For 7 crystals of space group P4/nmm that contain nitrogen I computed the density of states near the Fermi level and basal-plane product of resistivity and mean free path using r2SCAN as implemented in the unnamed plane-wave code. The values are collected below.

```
crystal  DOS within 0.2 eV of the Fermi level (states/eV per atom)  basal-plane product of resistivity and mean free path (×10⁻¹⁶ Ω m²)
CaGaN                                                        0.138                                                                 18.6
ZrTaN                                                        0.442                                                                 10.2
HfNbN                                                        0.446                                                                 12.1
TaNbN                                                        0.549                                                                  7.1
TaRuN                                                        0.558                                                                  8.2
RuMoN                                                        0.659                                                                  6.0
RuWN                                                         0.672                                                                  5.8
```

- The density of states near the Fermi level ranges from 0.138 states/eV per atom for CaGaN to 0.672 states/eV per atom for RuWN.
- Where the basal-plane product of resistivity and mean free path is larger, the density of states near the Fermi level tends to be lower, with some exceptions.
- An exception I find is HfNbN, whose basal-plane product of resistivity and mean free path (12.1 ×10⁻¹⁶ Ω m²) is larger than that of ZrTaN (10.2 ×10⁻¹⁶ Ω m²) while its density of states near the Fermi level (0.446 states/eV per atom) is higher than that of ZrTaN (0.442 states/eV per atom).
- Mean density of states near the Fermi level: 0.630 states/eV per atom over the 3 crystals that contain ruthenium, 0.394 states/eV per atom over the rest.